# Results for crystals with the cubic perovskite structure: band gap, density and lattice parameter a

We calculated band gap, density and lattice parameter a for 8 crystals with the cubic perovskite structure. The runs used rev-vdW-DF2 in CP2K 2026.2. Results are in the table. Unlike the other columns, mean atomic mass is not a calculated value. It is set by the formula.

```
crystal  band gap (eV)  mean atomic mass (u)  density (g/cm³)  a (Å)
BaGeO3            0.00                  51.6              6.7   4.00
SrGeO3            0.00                  41.6              6.0   3.87
CsGeI3            0.64                 117.2              4.6   5.97
CsGeBr3           0.71                  89.1              4.3   5.56
CsGeCl3           1.01                  62.4              3.5   5.29
PbTiO3            1.64                  60.6              8.1   3.96
BaTiO3            1.67                  46.6              6.0   4.02
KTaO3             2.11                  53.6              7.0   3.99
```

The trend is positive. Crystals whose mean atomic mass is higher usually show a larger lattice parameter a. The trend fails for PbTiO3 and BaTiO3. Of the two, PbTiO3 has the higher mean atomic mass, at 60.6 u against 46.6 u. Yet its lattice parameter a of 3.96 Å is smaller than the 4.02 Å of BaTiO3. CsGeI3 has the largest lattice parameter a in the table, at 5.97 Å. SrGeO3 has the smallest, at 3.87 Å.